# Calculated transverse speed of sound, band gap, Poisson's ratio and Young's modulus for crystals that contain aluminium

For 7 crystals that contain aluminium, the transverse speed of sound, band gap, Poisson's ratio and Young's modulus were calculated with PBEsol, using GPAW. The results are given in the following table.

| crystal | transverse speed of sound (km/s) | band gap (eV) | Poisson's ratio | Young's modulus (GPa) |
|---|---|---|---|---|
| AlIn3N4 (P3m1) | 3.134 | 0.2 | 0.32 | 162 |
| Rb2KAlF6 (Fm-3m) | 2.349 | 6.6 | 0.30 | 51 |
| Al4CoOs3 (Im-3m) | 3.164 | 0.0 | 0.29 | 302 |
| Al2InP3 (Imm2) | 3.516 | 1.4 | 0.28 | 105 |
| Hf3AlC (Pm-3m) | 2.737 | 0.0 | 0.28 | 210 |
| TiAl5Ir (P4/mmm) | 3.506 | 0.0 | 0.27 | 173 |
| Al2In2SeS3 (Pm) | 2.259 | 1.3 | 0.23 | 54 |

A higher Young's modulus mostly goes together with a smaller band gap in this table. Against the tendency, Al2InP3 shows a higher Young's modulus than Al2In2SeS3 (105 GPa against 54 GPa) together with a larger band gap (1.4 eV against 1.3 eV).